## Density of states near the Fermi level, surface energy and work function across films with (010) faces

LDA calculations in VASP gave the density of states near the Fermi level, surface energy and work function listed here for 12 films with (010) faces.

| crystal | crystal structure | film | DOS within 0.2 eV of the Fermi level (states/eV per atom) | surface energy (J/m²) | work function (eV) |
|---|---|---|---|---|---|
| Cu2AgSn(010) | P2_1/m | 6.5 Å | 0.315 | 1.054 | 4.8 |
| TiVO4(010) | Cmmm | 6.4 Å | 0.355 | 0.576 | 5.3 |
| NiPdSi2(010) | P2_1/m | 10.1 Å | 0.361 | 1.940 | 5.0 |
| NiPdGe2(010) | Pmc2_1 | 17.8 Å | 0.399 | 1.842 | 4.6 |
| Al5Cu2(010) | P-1 | 5.7 Å | 0.429 | 1.136 | 4.3 |
| Ti6C5N(010) | C2/m | 9.0 Å | 0.473 | 4.290 | 4.3 |
| PdPtSi2(010) | Pmc2_1 | 5.9 Å | 0.521 | 2.314 | 5.2 |
| NiPtSi2(010) | Pmc2_1 | 5.7 Å | 0.579 | 2.406 | 5.0 |
| TiSi2(010) | Fddd | 6.1 Å | 0.621 | 2.228 | 4.9 |
| TiSi(010) | Cmmm | 8.1 Å | 0.836 | 1.480 | 3.9 |
| TiMo(010) | Cmmm | 9.2 Å | 1.034 | 2.470 | 4.9 |
| Ir5Ru(010) | C2/m | 12.1 Å | 1.144 | 3.578 | 5.3 |

Crystals with a higher density of states near the Fermi level mostly have a higher surface energy as well. One exception is TiSi(010) compared with Ti6C5N(010): a higher density of states near the Fermi level (0.836 states/eV per atom against 0.473 states/eV per atom), but a lower surface energy (1.480 J/m² against 4.290 J/m²). The highest density of states near the Fermi level belongs to Ir5Ru(010) at 1.144 states/eV per atom, the lowest density of states near the Fermi level to Cu2AgSn(010) at 0.315 states/eV per atom.